# Calculated mean nearest-neighbour distance and formation energy of crystals that contain silicon

The data cover 11 crystals that contain silicon. Their mean nearest-neighbour distance and formation energy were computed in GPAW 26.7.0 at the PBEsol level.

| crystal | mean nearest-neighbour distance (Å) | formation energy (eV/atom) |
|---|---|---|
| SnSiO4 (P2) | 1.73 | -2.07 |
| NbSi2C3 (P3m1) | 1.93 | 0.03 |
| Ni3PtSiGe (P3m1) | 2.36 | -0.42 |
| NiSi2 (I4/mcm) | 2.41 | -0.33 |
| Si5Sn3 (Amm2) | 2.47 | 0.15 |
| NbWSi4 (F222) | 2.53 | -0.47 |
| HfPtSi4 (Amm2) | 2.58 | -0.30 |
| SiGeSn3 (Pm) | 2.59 | 0.08 |
| Si2SnPbAs2P2 (Cm) | 2.59 | 0.00 |
| NbWSi4 (C2/m) | 2.63 | -0.51 |
| Zr3Ti2Si3 (P6_3/mcm) | 2.68 | -0.92 |

Zr3Ti2Si3 has the largest mean nearest-neighbour distance, with 2.68 Å. SnSiO4 has the smallest, with 1.73 Å. In this table, the formation energy does not follow the mean nearest-neighbour distance in any clear way.